The table below gives the maximum zone-centre phonon frequency without LO shift and density of 17 crystals that contain yttrium, calculated with r2SCAN+D3(BJ) in the unnamed plane-wave code. Unlike the other columns, the mean atomic mass is taken from the formula rather than from the calculations.

| crystal | structure | mean atomic mass (u) | max. phonon at Γ, no LO shift (cm⁻¹) | density (g/cm³) |
|---|---|---|---|---|
| Y2Si2O7 | C2/m | 31.5 | 1087.78 | 4.038 |
| LuYAl2O6 | Imm2 | 41.4 | 787.56 | 6.927 |
| LaYAl2O6 | R32 | 37.8 | 778.23 | 6.006 |
| YAl3O6 | R3 | 26.6 | 775.12 | 4.644 |
| Y3Sc4AlN8 | Pmmm | 36.6 | 705.42 | 4.984 |
| Y3Sc4GaN8 | Pmmm | 39.3 | 696.66 | 5.291 |
| YTaO4 | P-4m2 | 55.6 | 684.34 | 8.185 |
| LuYIn2O6 | Imm2 | 59.0 | 664.58 | 7.471 |
| YSc2InN4 | P2/m | 43.7 | 635.90 | 5.864 |
| YScInN3 | P3m1 | 48.5 | 611.80 | 6.325 |
| YInO3 | R32 | 50.3 | 599.06 | 6.147 |
| YBiS2O | P4/nmm | 75.6 | 531.73 | 5.924 |
| YSc2InN4 | I-4m2 | 43.7 | 529.44 | 5.841 |
| BaYSe2F | P4/mmm | 80.6 | 439.02 | 4.989 |
| YRh3C | Pm-3m | 81.9 | 339.07 | 9.632 |
| YCl | P-3m1 | 62.2 | 280.03 | 3.727 |
| YBr | P-3m1 | 84.4 | 226.71 | 4.587 |

As a rule, though not without exceptions, the crystals with a higher mean atomic mass are those with a lower maximum zone-centre phonon frequency without LO shift. LuYIn2O6 and YSc2InN4 (I-4m2) illustrate an exception: the mean atomic mass of LuYIn2O6 (59.0 u) is higher than that of YSc2InN4 (I-4m2) (43.7 u), but the maximum zone-centre phonon frequency without LO shift of LuYIn2O6 (664.58 cm⁻¹) is higher than that of YSc2InN4 (I-4m2) (529.44 cm⁻¹). In terms of maximum zone-centre phonon frequency without LO shift, Y2Si2O7 (1087.78 cm⁻¹) and YBr (226.71 cm⁻¹) mark the two ends of the range.